Computed shortest interatomic distance and volume per atom for elemental crystals

For each of 6 elemental crystals, the table gives the shortest interatomic distance and volume per atom, computed with PBE+D3(BJ) using the unnamed code.

\begin{tabular}{lrr}
\hline
crystal & shortest distance (Å) & volume per atom (Å³) \\
\hline
C (graphite) & 1.423 & 8.85 \\
P (black phosphorus) & 2.227 & 17.63 \\
P (Cmce) & 2.228 & 17.59 \\
Ge (diamond) & 2.468 & 23.15 \\
Sb (R-3m) & 2.934 & 29.76 \\
Bi (R-3m) & 3.093 & 34.57 \\
\hline
\end{tabular}

For volume per atom, Bi sits at the upper end of the table with 34.57 Å³ and C at the lower end with 8.85 Å³. As a loose trend, the volume per atom is larger in those crystals whose shortest interatomic distance is larger. The trend is not without exceptions. The shortest interatomic distance of P (Cmce) is larger than that of P (black phosphorus), 2.228 Å compared with 2.227 Å, but the volume per atom of P (Cmce) is smaller: 17.59 Å³ against 17.63 Å³.